**Crystals of two elements and their effective electron mass, elastic constant C44, effective hole mass and minimum direct gap**

For 14 crystals of two elements we ran GFN1-xTB calculations in tblite. The table shows the resulting effective electron mass, elastic constant C44, effective hole mass and minimum direct gap.

| crystal | structure | electron mass (mₑ) | C44 (GPa) | hole mass (mₑ) | minimum direct gap (eV) |
|---|---|---|---|---|---|
| CuCl | zinc blende | 0.41 | 18.20 | 2.4 | 1.8 |
| CuI | zinc blende | 0.16 | 24.23 | 0.8 | 2.7 |
| BAs | wurtzite | 0.51 | 108.72 | 0.3 | 2.6 |
| GeC | P3m1 | 0.35 | 94.12 | 0.5 | 3.0 |
| CuCl | wurtzite | 0.40 | 10.56 | 2.7 | 1.8 |
| GeC | zinc blende | 0.36 | 132.74 | 0.4 | 3.0 |
| GeC7 | P-43m | 0.57 | 317.66 | 0.5 | 4.5 |
| SiGe | zinc blende | 0.30 | 48.12 | 0.2 | 1.9 |
| BAs | zinc blende | 0.35 | 154.14 | 0.2 | 3.5 |
| BP | zinc blende | 0.52 | 158.41 | 0.2 | 3.2 |
| GeC | R-3m | 0.15 | 71.15 | 0.2 | 1.3 |
| Si9Sn | I-4m2 | 0.45 | 47.05 | 0.3 | 0.4 |
| GeC | wurtzite | 0.35 | 90.28 | 0.6 | 3.0 |
| Si7Ge3 | R3m | 0.37 | 37.98 | 0.2 | 0.9 |

On the whole, a higher elastic constant C44 goes with a larger minimum direct gap in this table. Expect some exceptions. Compare GeC (R-3m) with CuI: GeC (R-3m) has a higher elastic constant C44 (71.15 GPa versus 24.23 GPa), and still its minimum direct gap of 1.3 eV is smaller than the 2.7 eV of CuI. The 3 crystals that contain silicon have a mean minimum direct gap of 1.1 eV. For the others the mean is 2.8 eV. The largest minimum direct gap in the table belongs to GeC7 (4.5 eV). The smallest minimum direct gap belongs to Si9Sn (0.4 eV).